The table lists formation energy and Young's modulus for 14 crystals that contain germanium. I calculated all values with PET-OMat-S+D3(BJ) in UPET 0.3.1. These results say nothing about whether each crystal can actually be made, and some have never left paper.

```
crystal            formation energy (eV/atom)  Young's modulus (GPa)
Mg2Ge2Sb3As (C2)                        -0.04                   49.7
Si2GeN4 (P2_1/m)                        -0.91                  263.6
Si2Ge3Sn (Imm2)                          0.05                  103.8
GeSn3Se4S4 (P3m1)                       -0.38                   48.8
GeSeS (P6_3mc)                          -0.24                   53.2
SiGe5N8 (R-3m)                          -0.32                  439.2
Ge3Sn3N8 (P-6)                           0.01                  126.7
SiGeSnN4 (Cm)                           -0.28                  388.6
GeSnS4 (I4_1/a)                         -0.43                   44.5
Si3Ge3N8 (R3)                           -0.67                  307.5
Hf5GeN8 (R-3m)                          -1.43                  200.8
Hf2GeN4 (Imma)                          -1.09                  245.5
SiGeSnN4 (Pm)                           -0.32                  160.4
GeSnSeS3 (P3m1)                         -0.36                   54.8
```

The formation energy ranges from -1.43 eV/atom for Hf5GeN8 to 0.05 eV/atom for Si2Ge3Sn. I find no clear relation between the formation energy and the Young's modulus in this table. Averaged over the 7 crystals that contain tin, the formation energy is -0.24 eV/atom. For the others it is -0.67 eV/atom.